### Crystals with the wurtzite structure compared by lattice parameter a and band gap

Below are lattice parameter a and band gap for 12 crystals with the wurtzite structure. All values come from PW91 calculations run in SIESTA 5.4.2.

```
crystal  a (Å)  band gap (eV)
InP       4.22            0.5
BeO       2.71            7.5
GaSb      4.40            0.0
HgSe      4.41            0.0
VN        3.01            0.0
MgSe      4.28            2.6
AlP       3.90            2.0
InAs      4.37            0.0
CdO       3.69            0.0
MgTe      4.64            2.4
BP        3.23            1.2
GaP       3.90            1.3
```

Compared crystal by crystal, lattice parameter a and band gap follow no recognizable pattern. The largest lattice parameter a belongs to MgTe with 4.64 Å, the smallest lattice parameter a to BeO with 2.71 Å.